# Density, maximum zone-centre phonon frequency without LO shift and minimum optical phonon frequency computed for a set of crystals that contain titanium

This table collects calculated density, maximum zone-centre phonon frequency without LO shift and minimum optical phonon frequency for 9 crystals that contain titanium, obtained with MACE-MPA-0+D3(BJ) in MACE 0.3.16.

| crystal | structure | density (g/cm³) | max. phonon at Γ, no LO shift (cm⁻¹) | min. optical phonon at Γ (cm⁻¹) |
|---|---|---|---|---|
| Ti2N2O | Cmc2_1 | 2.90 | 750 | 121.22 |
| Mg4HfTiS8 | P222_1 | 3.39 | 391 | 42.26 |
| TiO2 | I4_1/amd | 3.82 | 566 | 112.10 |
| Ti3AlN | Pm-3m | 4.52 | 531 | 208.32 |
| KYTi2O6 | I-42m | 4.64 | 800 | -134.08 |
| ScTiO3 | Pmn2_1 | 4.80 | 641 | 96.02 |
| Hf3TiS8 | P-4m2 | 6.01 | 355 | -31.10 |
| ZrHfTiSiSe8 | I-4 | 6.16 | 318 | 35.10 |
| TiPbSO2 | P4/mmm | 6.97 | 359 | -269.96 |

Of all entries, Ti3AlN has the highest minimum optical phonon frequency (208.32 cm⁻¹) and TiPbSO2 the lowest minimum optical phonon frequency (-269.96 cm⁻¹). Most crystals with a higher density show a lower minimum optical phonon frequency.

Compared with Mg4HfTiS8, Ti3AlN goes against the tendency. Its density is higher (4.52 g/cm³ against 3.39 g/cm³), but its minimum optical phonon frequency is higher (208.32 cm⁻¹ against 42.26 cm⁻¹). Averaged over the 3 crystals that contain sulfur, the minimum optical phonon frequency is -86.27 cm⁻¹. The remaining crystals average 73.11 cm⁻¹.

Any negative entry in the phonon table represents an imaginary frequency. This signals that the structure is not stable in the form considered.